For 6 point defects in crystals that contain oxygen, the distance to the site's neighbours and maximum gap near the Fermi level were calculated with PBEsol0 using the unnamed code, and the results are collected in the following table.

```
crystal    crystal structure                      defect  mean distance to neighbours (Å)  max. gap near the Fermi level (eV)
BaO                NiAs type   P-doped, cell of 48 atoms                             2.99                               2.087
BaZrO3      cubic perovskite   H-doped, cell of 40 atoms                             2.16                               4.910
CaHf2PbO6               Imm2  Sr-doped, cell of 40 atoms                             2.53                               5.185
CaGe2O5                 Pbam  Se-doped, cell of 32 atoms                             2.28                               3.467
Ti3PbO7               P2_1/m  Sn-doped, cell of 44 atoms                             2.39                               3.339
BaBiO3                  C2/m                      25% As                             1.85                               2.438
```

Knowing the distance to the site's neighbours of a crystal in this table does not allow a reliable guess at its maximum gap near the Fermi level. The distance to the site's neighbours ranges from 1.85 Å for BaBiO3 with 25% As to 2.99 Å for P-doped BaO.